## Mean nearest-neighbour distance and density of crystals that contain gold

The table lists the mean nearest-neighbour distance and density of 10 crystals that contain gold, calculated with LDA in SIESTA.

| crystal | structure | mean nearest-neighbour distance (Å) | density (g/cm³) |
|---|---|---|---|
| Au3Rh | Cu3Au type | 2.8176 | 18.210 |
| Au2PdSn | Heusler | 2.8137 | 14.987 |
| CoAu2PtSi4 | Pm | 2.3647 | 10.729 |
| Cu2AuSn3 | C2/m | 2.6143 | 9.734 |
| Li2AuAsS4 | P-42m | 2.2930 | 4.336 |
| CdAu3Sn | P3m1 | 2.7538 | 13.728 |
| Au4Pt | Im-3m | 2.5507 | 15.972 |
| MnAu2 | I4/mmm | 2.7015 | 15.894 |
| AuRh | P4/mmm | 2.7584 | 16.718 |
| Au2HgSiTe4 | I-42m | 2.6207 | 7.950 |

Of all the entries, Au3Rh has the largest mean nearest-neighbour distance, at 2.8176 Å. The smallest mean nearest-neighbour distance, 2.2930 Å, is found for Li2AuAsS4. The mean nearest-neighbour distance and the density broadly move together: crystals with a larger mean nearest-neighbour distance generally have a higher density. For CdAu3Sn and Au4Pt the order is different: CdAu3Sn has the larger mean nearest-neighbour distance (2.7538 Å versus 2.5507 Å), while its density (13.728 g/cm³) is lower than that of Au4Pt (15.972 g/cm³). Volumes from LDA tend to be a little smaller than measured ones, which makes densities slightly high.